The table lists the formation energy and density of states near the Fermi level of 20 crystals of four elements, calculated with PBEsol in GPAW 26.7.0.

```
crystal,structure,formation energy (eV/atom),DOS within 0.2 eV of the Fermi level (states/eV per atom)
NbWSi3Ge,Cm,-0.434,0.260
TiTa2NbC4,C2/m,-0.761,0.322
MgZrInRu,P4mm,-0.316,0.512
BaYMn2O5,P4/mmm,-2.415,0.300
Li2TaNbS6,R-3,-0.987,0.059
LaTi2BiO6,R32,-2.702,0.405
TiMnSi2Pb2,C2/m,0.190,0.697
AlGaBSb3,P3m1,0.193,0.041
La2Ti2SO5,P4/mmm,-2.968,0.369
Sc2V2NiAu,P4/mmm,-0.161,1.035
TiTaNb2C4,I-4m2,-0.754,0.329
In2Ag2Au3Sb3,C2/m,0.027,0.372
SrCu4CS,P-6m2,0.475,0.235
Ba2TaSbO6,P4/mmm,-2.509,0.119
WMoSi2Ge2,Cm,-0.312,0.143
Ba2NbRuO6,P4/mmm,-2.475,0.321
In3AsPN,P3m1,0.036,0.123
La2NbZnO6,P4/mmm,-2.737,0.378
Ga2In2Sb3As,Pm,-0.084,0.072
CaZn2SbP,Pmmm,-0.384,0.195
```

A plot of the formation energy against the density of states near the Fermi level would show no clear trend for this set. Averaged over the 6 crystals that contain oxygen, the formation energy is -2.634 eV/atom, compared with -0.234 eV/atom for the rest. A similar density of states near the Fermi level does not imply a similar formation energy: In2Ag2Au3Sb3 and La2NbZnO6 have 0.372 states/eV per atom and 0.378 states/eV per atom in the first, but 0.027 eV/atom and -2.737 eV/atom in the second. SrCu4CS shows the highest formation energy in the table, 0.475 eV/atom, while La2Ti2SO5 shows the lowest, -2.968 eV/atom.

Not all of these crystals are necessarily accessible in practice. The calculations do not address this, and some structures are purely hypothetical.